This table contains lattice parameter a and density of 6 crystals of space group P-62m that contain lead. The values come from PBE calculations run in SIESTA.

```
crystal    a (Å)  density (g/cm³)
Mg10ZnPb   5.534              3.2
LiMg10Pb   5.545              2.7
Mg10CdPb   5.564              3.4
Mg10InPb   5.625              3.3
Zr3Cu4Pb2  6.750              9.3
CaCdPb     7.858              6.9
```

Crystals with a larger lattice parameter a tend to have a higher density as well. LiMg10Pb and Mg10ZnPb do not follow this tendency. LiMg10Pb has the larger lattice parameter a (5.545 Å against 5.534 Å), but its density is lower (2.7 g/cm³ against 3.2 g/cm³). The largest lattice parameter a in the table belongs to CaCdPb (7.858 Å), the smallest to Mg10ZnPb (5.534 Å).